**Tabulated work function and surface energy of films with (10-10) faces that contain copper**

This table collects the work function and surface energy of 11 films with (10-10) faces that contain copper. Each value was calculated in Quantum ESPRESSO 7.5 with PBEsol.

```
crystal          crystal structure    film  work function (eV)  surface energy (J/m²)
CuRhO2(10-10)                 R-3m   5.3 Å               5.034                  1.668
NiCu(10-10)                   R-3m   3.6 Å               4.955                  2.361
CoCu(10-10)                  P-3m1   6.5 Å               4.835                  2.212
NbCu(10-10)              NiAs type  13.8 Å               4.798                  1.293
NiCuSb2(10-10)               P-3m1  10.5 Å               4.507                  0.854
AlCu(10-10)                   R-3m   5.6 Å               4.459                  1.238
CoCuSn2(10-10)               P-3m1  10.3 Å               4.319                  1.249
Al2Cu(10-10)             CdI2 type   9.8 Å               4.208                  1.225
CoCu3Sn4(10-10)              P-3m1   7.0 Å               4.208                  1.139
LiCdCu2(10-10)            P6_3/mmc  11.0 Å               4.177                  1.346
In2CuAu(10-10)               P-3m1   7.3 Å               3.993                  0.829
```

Crystals with a larger work function tend to have a higher surface energy as well. The trend does not hold for NiCuSb2(10-10) and LiCdCu2(10-10). Although the work function of NiCuSb2(10-10) is larger, at 4.507 eV compared with 4.177 eV, its surface energy is lower: 0.854 J/m² against 1.346 J/m².

CoCu(10-10) and NbCu(10-10) differ little in work function (4.835 eV and 4.798 eV) but markedly in surface energy (2.212 J/m² and 1.293 J/m²). The surface energy ranges from 0.829 J/m² for In2CuAu(10-10) to 2.361 J/m² for NiCu(10-10).